## The maximum atomic spin moment, density of states near the Fermi level and degree of spin polarisation near the Fermi level of some crystals of space group C2/m

For 10 crystals of space group C2/m, we worked out the maximum atomic spin moment, density of states near the Fermi level and degree of spin polarisation near the Fermi level. The method was PBE, and the program was Quantum ESPRESSO. The table shows the values. Unlike the other columns, the mean atomic mass is not calculated. It is taken from the formula.

```
crystal	max. spin moment of an atom (μB)	mean atomic mass (u)	DOS within 0.2 eV of the Fermi level (states/eV per atom)	degree of spin polarisation (%)
MnCrB8	0.57	19.34	0.17	29
MgCo2Sn2S2	0.49	63.39	0.49	3
AlCo	0.55	42.96	0.70	25
KNaCo4Se4	1.05	61.37	0.77	25
Co3Se4	0.17	70.38	0.77	10
Fe3Se4	1.88	69.06	0.85	44
Fe2Ni3Pt3	2.86	109.13	1.05	58
NiCu	0.26	61.12	1.09	49
FeNi3	2.76	57.98	1.22	74
Ni2Rh3	0.46	85.22	1.76	10
```

- In the table, the maximum atomic spin moment ranges from 0.17 μB for Co3Se4 to 2.86 μB for Fe2Ni3Pt3. So Fe2Ni3Pt3 has the largest maximum atomic spin moment and Co3Se4 the smallest maximum atomic spin moment.
- Crystals with a larger maximum atomic spin moment mostly have a higher degree of spin polarisation near the Fermi level as well. This is a trend, not a strict rule.
- KNaCo4Se4 and NiCu go against this trend. The maximum atomic spin moment of KNaCo4Se4 is larger (1.05 μB against 0.26 μB). But its degree of spin polarisation near the Fermi level is lower (25 % against 49 %).
- Of the crystals in the table, 3 contain iron. On average, their maximum atomic spin moment is 2.50 μB. For the remaining ones it is 0.51 μB.